### Mean nearest-neighbour distance, formation energy and density of crystals of space group Cmmm

For 11 crystals of space group Cmmm I computed mean nearest-neighbour distance, formation energy and density at the PET-OMat-S level in UPET. The table gives the values. The column with the mean atomic mass comes from the formulas, not from the calculations.

```
crystal   mean nearest-neighbour distance (Å)  formation energy (eV/atom)  density (g/cm³)  mean atomic mass (u)
YSc2AlN4                                 2.22                     −1.6190            4.693                  32.7
TiSnS4                                   2.45                     −0.6794            3.730                  49.1
CrSnS4                                   2.39                     −0.2840            3.983                  49.8
FeCo                                     2.45                     −0.0158            8.366                  57.4
FeNi3                                    2.49                     −0.0408            8.751                  58.0
MnNi5                                    2.49                     −0.0743            8.683                  58.1
NbBrN                                    2.26                     −0.5757            5.810                  62.3
Al3Cu2Ir                                 2.58                     −0.4605            8.245                  66.7
HfSnS4                                   2.52                     −0.8408            5.041                  70.9
HfVSe4                                   2.54                     −0.8251            6.336                  90.9
VRe3                                     2.61                      0.0292           17.206                 152.4
```

I find the largest mean nearest-neighbour distance for VRe3 (2.61 Å) and the smallest for YSc2AlN4 (2.22 Å). Crystals with a larger mean nearest-neighbour distance mostly have a higher mean atomic mass as well. TiSnS4 and NbBrN are an exception. TiSnS4 has the larger mean nearest-neighbour distance (2.45 Å against 2.26 Å). Yet its mean atomic mass is lower, at 49.1 u against 62.3 u.